## Calculated band gaps for crystals with the wurtzite structure

Calculated with r2SCAN in Quantum ESPRESSO: band gaps for 12 crystals with the wurtzite structure. Relaxation of the structures was done earlier, with PBEsol. The mean atomic mass column comes from the formula, not from the calculations.

```
crystal,mean atomic mass (u),band gap (eV)
LiF,12.97,8.53
LiCl,21.20,6.65
BN,12.41,5.77
LiBr,43.42,5.56
ZnS,48.72,2.81
SiC,20.05,2.68
AlP,28.98,2.30
AuCl,116.21,0.25
WN,98.92,0.00
CuO,39.77,0.00
MoN,54.98,0.00
NbN,53.46,0.00
```

Crystals with a higher mean atomic mass mostly have a smaller band gap, with some exceptions. Compare AuCl and CuO. AuCl has a higher mean atomic mass (116.21 u vs 39.77 u), but its band gap is larger: 0.25 eV vs 0.00 eV. The same holds for LiBr and SiC, with 43.42 u and 20.05 u for mean atomic mass, and 5.56 eV and 2.68 eV for band gap. So LiBr combines the higher mean atomic mass with the larger band gap. Band gap averages 6.91 eV over the 3 crystals that contain lithium and 1.53 eV over the remaining ones.